Crystals that contain sulfur: calculated band gap, formation energy and density

Listed below are 18 crystals that contain sulfur with their band gap, formation energy and density, all calculated with revTPSS in VASP.

| crystal | band gap (eV) | formation energy (eV/atom) | density (g/cm³) |
|---|---|---|---|
| NaLiS2 (P6_3/mmc) | 1.11 | -0.95 | 1.994 |
| RbNaS3 (Cmc2_1) | 1.51 | -0.79 | 2.376 |
| TiS2 (I4_1/amd) | 0.00 | -1.18 | 3.193 |
| Na3TaS4 (I-43m) | 2.29 | -1.13 | 3.450 |
| Mg2ZnCdS2O2 (Pm) | 1.40 | -1.43 | 3.897 |
| WS3 (P4/ncc) | 0.97 | -0.21 | 4.466 |
| Ge2SeS (P4/mmm) | 0.00 | -0.23 | 5.179 |
| WSO6 (P4mm) | 1.43 | -1.15 | 5.226 |
| Sn2SeS (P4/mmm) | 0.00 | -0.47 | 5.641 |
| GeSnTeS (R3m) | 0.25 | -0.27 | 5.671 |
| Sn4Se3S (P4/mmm) | 0.00 | -0.48 | 5.918 |
| Sn3Te2S (P-3m1) | 0.00 | -0.36 | 6.172 |
| Cd2SeS (P4/mmm) | 0.00 | -0.50 | 6.450 |
| CdPbSeS (R3m) | 0.77 | -0.53 | 7.314 |
| Pb3Te2S (P-3m1) | 0.62 | -0.44 | 8.046 |
| Yb4S3O (Pm-3m) | 2.07 | -2.42 | 8.254 |
| Hg4TeSe2S (P4/mmm) | 0.00 | -0.03 | 9.623 |
| Yb4SO3 (Pm-3m) | 2.55 | -2.85 | 10.278 |

Sorted by formation energy, the crystals fall in no recognizable order of density. Among all entries, Yb4SO3 shows the highest density (10.278 g/cm³) and NaLiS2 the lowest (1.994 g/cm³). Mean density: 2.607 g/cm³ for the 3 crystals that contain sodium, 6.355 g/cm³ for the others.